In this exercise we work with 10 crystals that contain iridium, whose formation energies were computed at the PBEsol level in VASP 6.6.1. The mean atomic mass is not a calculated result: it follows directly from the formula.

```
crystal              formation energy (eV/atom)  mean atomic mass (u)
RhIr (P-3m1)                             0.0568                   148
PtRhIr2 (I4/mmm)                         0.0393                   171
PtIrW6 (P4/mmm)                          0.0129                   186
IrSe2 (Pa-3)                            -0.2874                   117
Mg2NiIr5B2 (P4/mbm)                     -0.3687                   109
TiNi2IrSi8 (Cmmm)                       -0.3905                    49
Ti2PdIrSi4 (Pm)                         -0.5904                    63
NiPd3Ir4Si5Ge3 (Pm)                     -0.5922                    94
Ni3Pd2Ir3Si8 (Cm)                       -0.6683                    74
NiPtIr2Si4 (Pm)                         -0.7379                    94
```

If the rows are compared pairwise, the one with the higher formation energy usually also has the higher mean atomic mass. Compare TiNi2IrSi8 with NiPtIr2Si4. With -0.3905 eV/atom against -0.7379 eV/atom, TiNi2IrSi8 has the higher formation energy, and still its mean atomic mass is lower: 49 u against 94 u. Splitting the table helps. For the 5 crystals that contain silicon, the mean formation energy is -0.5959 eV/atom, and for the remaining ones it is -0.1094 eV/atom. The formation energy ranges from -0.7379 eV/atom for NiPtIr2Si4 up to 0.0568 eV/atom for RhIr.